Summary of computed density of states near the Fermi level, degree of spin polarisation near the Fermi level and maximum atomic spin moment for crystals of space group I4/mmm

The following table contains the calculated density of states near the Fermi level, degree of spin polarisation near the Fermi level and maximum atomic spin moment for 7 crystals of space group I4/mmm. All values were obtained with LAK in VASP. Prior to these calculations, the structures were relaxed with r2SCAN.

| crystal | DOS within 0.2 eV of the Fermi level (states/eV per atom) | degree of spin polarisation (%) | max. spin moment of an atom (μB) |
|---|---|---|---|
| ThFe2 | 1.004 | 74 | 2.69 |
| ThMn2 | 0.973 | 74 | 3.63 |
| CuF | 0.426 | 66 | 0.07 |
| TiTa2Cr2C5 | 0.349 | 59 | 2.53 |
| Ti3Cu4 | 0.342 | 7 | 0.39 |
| Sc2Zn4FeGe2 | 0.335 | 7 | 2.69 |
| Sr2VO4 | 0.275 | 100 | 1.01 |

The data gave no indication that the density of states near the Fermi level and the degree of spin polarisation near the Fermi level were related.